These 15 point defects in crystals that contain antimony are listed with their maximum shift of a host atom and outward shift of the neighbours, which we calculated with PBE in VASP.

```
crystal	crystal structure	defect	max. shift of a host atom (Å)	mean outward shift of neighbours (Å)
InSb	zinc blende	In vacancy, cell of 31 atoms	0.5	-0.5
ScSb3Te4Se2	–	Se-on-Sb antisite (site 1 of 3), sheet, cell of 20 atoms	0.7	0.2
Al2SbAs	Cm	Sb-on-Al antisite (site 4 of 6), cell of 24 atoms	0.7	0.2
In3SbAsP	Pm	In-on-As antisite (site 1 of 2), cell of 24 atoms	0.3	0.1
AlGa4Sb5	R3m	Sb vacancy (site 5 of 5), cell of 29 atoms	0.6	-0.3
SnSb2Te4	–	Sb-on-Sn antisite, sheet, cell of 28 atoms	0.0	0.0
GaInSbAs	P3m1	As-on-Ga antisite, cell of 36 atoms	0.1	0.1
Al4InSb5	R3m	Al vacancy (site 1 of 4), cell of 29 atoms	0.3	-0.2
K4AgAuSb2	C2/m	Sb-on-Au antisite, cell of 32 atoms	0.5	0.5
InAu2BiSb2	R3m	Sb vacancy (10-fold site), cell of 23 atoms	0.9	-0.1
Sb6Te8Se	Cm	Te vacancy (site 2 of 8), cell of 29 atoms	0.8	-0.1
SrCuSb	P6_3/mmc	Cu-on-Sb antisite, cell of 24 atoms	0.1	-0.1
Al2GaSb3	P3m1	Al vacancy (site 2 of 2), cell of 23 atoms	0.3	-0.2
Ga6Sb3As2P	Pm	Ga vacancy (site 4 of 6), cell of 23 atoms	0.8	-0.3
AlIn3SbP3	Amm2	Al vacancy, cell of 31 atoms	0.4	-0.3
```

Looking at maximum shift of a host atom, the range runs from 0.0 Å for the Sb-on-Sn antisite in SnSb2Te4 up to 0.9 Å for the Sb vacancy in InAu2BiSb2. In this table, maximum shift of a host atom and outward shift of the neighbours show no clear relation.